Below are 10 crystals of space group C2. The columns give their band gaps. These values come from vdW-DF-cx calculations in SIESTA 5.4.2. A separate relaxation with PBE gave the crystal structures. The mean atomic mass is a property of the formula. The calculations do not produce it.

```
crystal     band gap (eV)  mean atomic mass (u)
Zr3Hf5Si8             0.0                 86.93
In4SeS5               0.0                 69.86
Sr5Zr3Si8             0.0                 58.53
TiMoSi2Ge2            0.0                 57.54
Al7Sb4P3              1.2                 54.92
Sc5Zr3Si8             0.0                 45.20
Al7As4P3              1.5                 41.53
SnSiO4                2.4                 35.13
SiGeO4                4.1                 27.45
Si2GeO6               4.3                 24.98
```

The 3 crystals that contain oxygen have a mean band gap of 3.6 eV. The remaining crystals average 0.4 eV. Crystals with a larger band gap mostly have a lower mean atomic mass. This is a tendency, not a strict rule. Compare Al7Sb4P3 with Sc5Zr3Si8. The band gap is larger for Al7Sb4P3, at 1.2 eV against 0.0 eV. The mean atomic mass of Al7Sb4P3, 54.92 u, is nevertheless higher than that of Sc5Zr3Si8, 45.20 u.